For this screening we calculated the effective electron mass and band gap of 7 crystals that contain nitrogen using LDA as implemented in GPAW 26.7.0, and the results are collected in the table. All calculations start from structures relaxed earlier with PBE. One column, the mean atomic mass, is simply worked out from the formula rather than calculated.

| crystal | electron mass (mₑ) | mean atomic mass (u) | band gap (eV) |
|---|---|---|---|
| ZnSiN2 (R3m) | 0.2 | 30 | 0.637 |
| Si2PbN4 (I-42d) | 0.3 | 46 | 0.807 |
| ZrSiGeN4 (Pm) | 0.4 | 35 | 1.734 |
| Ga2InB3N6 (P3m1) | 0.5 | 31 | 0.651 |
| Si3N4 (P31c) | 0.7 | 20 | 4.501 |
| SiGeC4N8 (P-43m) | 1.1 | 19 | 4.318 |
| TiSi2GeN4O2 (P1) | 1.9 | 26 | 2.495 |

The band gap spans from 0.637 eV for ZnSiN2 up to 4.501 eV for Si3N4. As a rule, though not without exceptions, a crystal with a larger band gap in this table also has a larger effective electron mass. An exception to this trend shows up with Si3N4 and TiSi2GeN4O2. Although Si3N4 has the larger band gap of the two (4.501 eV against 2.495 eV), its effective electron mass is smaller, at 0.7 mₑ against 1.9 mₑ.